## Crystals of space group I-4: Debye temperature and lattice parameter a

We calculate the Debye temperature and lattice parameter a of 6 crystals of space group I-4 with LDA in the unnamed code and collect the values in the table below.

| crystal | elastic Debye temperature (K) | a (Å) |
|---|---|---|
| BiPS4 | 169 | 6.30 |
| Mg2SiGeAs4 | 305 | 5.89 |
| ScPO4 | 364 | 5.64 |
| InPS4 | 242 | 5.52 |
| Ca2WMoO8 | 353 | 5.14 |
| YScV2O8 | 534 | 4.88 |

In most pairs of crystals, the one with the higher Debye temperature has the smaller lattice parameter a. Mg2SiGeAs4 breaks the pattern relative to InPS4. Its Debye temperature is higher (305 K against 242 K), and still its lattice parameter a is larger (5.89 Å against 5.52 Å). Averaged over the 3 crystals that contain oxygen, the Debye temperature is 417 K. The remaining crystals average 239 K. BiPS4 shows the lowest Debye temperature, 169 K, and YScV2O8 the highest, 534 K.

The calculations do not establish that all of these crystals can be made. Some of them are purely theoretical.